Results for crystals that contain tin: maximum zone-centre phonon frequency without LO shift and band gap

We ran r2SCAN calculations in the unnamed code for 14 crystals that contain tin, and the table gives their maximum zone-centre phonon frequency without LO shift and band gap.

| crystal | max. phonon at Γ, no LO shift (cm⁻¹) | band gap (eV) |
|---|---|---|
| HfTiSn2O6 (I4mm) | 830.61 | 1.8 |
| CaZr2SnO6 (P4/mmm) | 792.71 | 3.1 |
| Hf3SnO8 (Immm) | 792.31 | 3.4 |
| CuSnPF (P4/mmm) | 381.92 | 0.0 |
| Al7Sn (P4/mmm) | 328.01 | 0.0 |
| Ge3Sn (P6_3mc) | 265.75 | 0.0 |
| Ni5AuSn6 (R-3) | 253.34 | 0.0 |
| CuSn (NiAs type) | 231.14 | 0.0 |
| CdCu2SnSe4 (I-42m) | 228.41 | 0.0 |
| CoNiSn2 (P4/mmm) | 186.93 | 0.0 |
| Th2Sn (I4/mcm) | 159.30 | 0.0 |
| CuSn4 (Ccce) | 150.22 | 0.0 |
| La5Sn3 (P6_3/mcm) | 133.93 | 0.0 |
| Sn2SeS (P4/mmm) | 94.28 | 0.0 |

The maximum zone-centre phonon frequency without LO shift ranges from 94.28 cm⁻¹ for Sn2SeS up to 830.61 cm⁻¹ for HfTiSn2O6. The band gap and the maximum zone-centre phonon frequency without LO shift tend to rise together: a larger band gap usually comes with a higher maximum zone-centre phonon frequency without LO shift.

An exception appears with Hf3SnO8 (band gap 3.4 eV, maximum zone-centre phonon frequency without LO shift 792.31 cm⁻¹) and HfTiSn2O6 (band gap 1.8 eV, maximum zone-centre phonon frequency without LO shift 830.61 cm⁻¹): the crystal with the larger band gap, Hf3SnO8, has the lower maximum zone-centre phonon frequency without LO shift. For the 3 crystals that contain oxygen, the mean maximum zone-centre phonon frequency without LO shift is 805.21 cm⁻¹. For all other crystals it is 219.38 cm⁻¹.